Values of mean nearest-neighbour distance, surface energy and work function in films that contain yttrium

Calculated mean nearest-neighbour distance, surface energy and work function (method PBE, code GPAW) are tabulated for 11 films that contain yttrium.

```
crystal,crystal structure,film,mean nearest-neighbour distance (Å),surface energy (J/m²),work function (eV)
YIn2N3(001),Immm,10.0 Å,2.2695,1.89,4.9
YCoCuP2(100),I-4m2,3.9 Å,2.3065,1.09,4.5
LiYGa4(11-20),P-6m2,8.7 Å,2.7213,1.04,4.2
YGa2(11-20),P6/mmm,4.2 Å,2.7782,1.15,4.0
YAs(001),rock salt,14.6 Å,2.8729,0.65,4.0
YAuGe(11-20),P6_3mc,9.0 Å,2.6930,1.23,3.8
LiYAlSi2(100),Imm2,8.1 Å,2.6098,0.98,3.8
YSi(100),Cmcm,4.3 Å,2.6581,1.55,3.6
YMg(110),CsCl type,10.8 Å,3.2486,0.96,3.6
YScAlN3(100),C2/m,4.8 Å,2.0336,2.27,3.3
Y2C(11-20),R-3m,5.4 Å,2.3121,1.38,2.9
```

In the table, Y2C(11-20) has the smallest work function, 2.9 eV, and YIn2N3(001) the largest, 4.9 eV. No systematic dependence of the surface energy on the work function is apparent.